A table of crystals that contain molybdenum and their elastic constant C12, Poisson's ratio and density

This table collects 14 crystals that contain molybdenum together with their elastic constant C12, Poisson's ratio and density. The values come from calculations with PBEsol, run in the unnamed plane-wave code.

```
crystal  structure  C12 (GPa)  Poisson's ratio  density (g/cm³)
TiNbMo2    Heusler     157.44            0.395            8.749
RuWMo2     Heusler     249.95            0.356           13.174
TiPtMo2   P4_2/mmc     157.50            0.338           11.822
NbAlMo2     P4/mmm     158.38            0.330            8.203
TaRuWMo      F-43m     203.30            0.315           15.120
IrMo7         Pm-3     166.27            0.309           11.723
Al2Mo       P6/mmm     133.96            0.305            5.587
Rh5Mo        P-62m     199.93            0.301           12.318
HfWMoC3       P3m1     174.96            0.283           12.701
Ta3MoC2       P3m1     163.37            0.273           13.832
AlWMo2    P4_2/mmc     140.60            0.268           11.153
VMoC         I-4m2     115.89            0.260            7.582
TaAlMoC     P6_3mc      91.37            0.234            9.646
TiAlMoC     P6_3mc      79.33            0.205            5.758
```

The highest density belongs to TaRuWMo (15.120 g/cm³), and the lowest to Al2Mo (5.587 g/cm³). There is a tendency here: a higher elastic constant C12 usually goes along with a higher density. The trend is not followed by NbAlMo2 and AlWMo2. The elastic constant C12 of NbAlMo2 is higher (158.38 GPa, against 140.60 GPa for AlWMo2), while the density of NbAlMo2, at 8.203 g/cm³, is lower than the 11.153 g/cm³ of AlWMo2. We find the same kind of exception for Rh5Mo and Ta3MoC2. With 199.93 GPa, Rh5Mo has the higher elastic constant C12, while Ta3MoC2 has 163.37 GPa. The density of Rh5Mo, however, is lower: 12.318 g/cm³ against 13.832 g/cm³ for Ta3MoC2. We can split the table into two groups: 5 crystals that contain aluminium, with a mean density of 8.069 g/cm³, and the rest, with a mean of 11.891 g/cm³.